**Crystals that contain gallium: band gap and mean nearest-neighbour distance**

The table below holds band gap and mean nearest-neighbour distance for 15 crystals that contain gallium. All values were calculated with HSE06 using the unnamed code.

| crystal | structure | band gap (eV) | mean nearest-neighbour distance (Å) |
|---|---|---|---|
| Ga2O3 | Pbcn | 4.3 | 1.9336 |
| Ga2AsN | Cm | 1.3 | 2.0878 |
| Ba2GaFe3O8 | P3 | 3.1 | 1.9906 |
| AlGaPN | I-4m2 | 0.0 | 2.2915 |
| GaAl3N4 | Amm2 | 4.5 | 1.8760 |
| MnGaRu2 | Heusler | 0.0 | 2.5844 |
| AlGaIn2S4 | I-42m | 0.5 | 2.4678 |
| AlGaCu2Te4 | I-4 | 1.6 | 2.6092 |
| Ga4SiGeS2 | I-4 | 1.8 | 2.4075 |
| ScGaO3 | P6_3/mmc | 4.7 | 1.9672 |
| Gd3GaO6 | R3 | 5.4 | 2.1021 |
| GaCdAsS | R3m | 1.3 | 2.4239 |
| BaMgGa3 | I-4m2 | 0.0 | 2.8504 |
| Ga3InP4 | Pm-3m | 0.0 | 2.6127 |
| GaAs | wurtzite | 1.3 | 2.4579 |

The largest mean nearest-neighbour distance belongs to BaMgGa3 (2.8504 Å) and the smallest to GaAl3N4 (1.8760 Å). Where the band gap is larger, the mean nearest-neighbour distance is mostly smaller. AlGaCu2Te4 and AlGaPN go against the trend. Band gap: 1.6 eV and 0.0 eV. Mean nearest-neighbour distance: 2.6092 Å and 2.2915 Å, so the mean nearest-neighbour distance of AlGaCu2Te4 is larger. The results do not establish that all these crystals can be prepared. Several may exist only on paper.